### Computed electron affinity and minimum direct gap for films that contain nitrogen

We calculate the electron affinity and minimum direct gap of 12 films that contain nitrogen with HSEsol, using VASP 6.6.1, and collect the values in the table below. A relaxation with r2SCAN precedes these calculations and supplies the crystal structures.

| crystal | crystal structure | film | electron affinity (eV) | minimum direct gap (eV) |
|---|---|---|---|---|
| Al3AsPN(11-20) | P3m1 | 7.3 Å | 3.72 | 2.054 |
| ScIn2N3(100) | Cmc2_1 | 16.0 Å | 4.04 | 2.363 |
| Hf2N2O(100) | C2/m | 17.7 Å | 2.61 | 3.167 |
| AlBN2(11-20) | P3m1 | 8.6 Å | 2.06 | 3.944 |
| InN(10-10) | wurtzite | 12.4 Å | 4.92 | 0.853 |
| ScAl2InN4(11-20) | P3m1 | 6.6 Å | 2.96 | 2.641 |
| Sn3N4(10-10) | P6_3/m | 7.6 Å | 6.09 | 0.866 |
| Sc5GaN6(010) | C2/m | 9.4 Å | 2.11 | 2.152 |
| Al2Ga3SbAs3N3(10-10) | P31m | 5.1 Å | 3.99 | 1.021 |
| YWN3(001) | C2/c | 11.6 Å | 3.71 | 2.594 |
| ZnSiN2(11-20) | P3m1 | 9.1 Å | 3.59 | 2.305 |
| YSc2InN4(100) | I4/mmm | 9.3 Å | 2.27 | 2.084 |

The largest electron affinity belongs to Sn3N4(10-10) (6.09 eV), the smallest to AlBN2(11-20) (2.06 eV). Crystals with a larger electron affinity mostly have a smaller minimum direct gap. Counter to this tendency, the minimum direct gap of YWN3(001) (2.594 eV) is larger than that of YSc2InN4(100) (2.084 eV), even though the electron affinity of YWN3(001) is larger (3.71 eV vs 2.27 eV). ScIn2N3(100) and Al2Ga3SbAs3N3(10-10) have nearly the same electron affinity (4.04 eV and 3.99 eV) but clearly different values of the minimum direct gap (2.363 eV and 1.021 eV).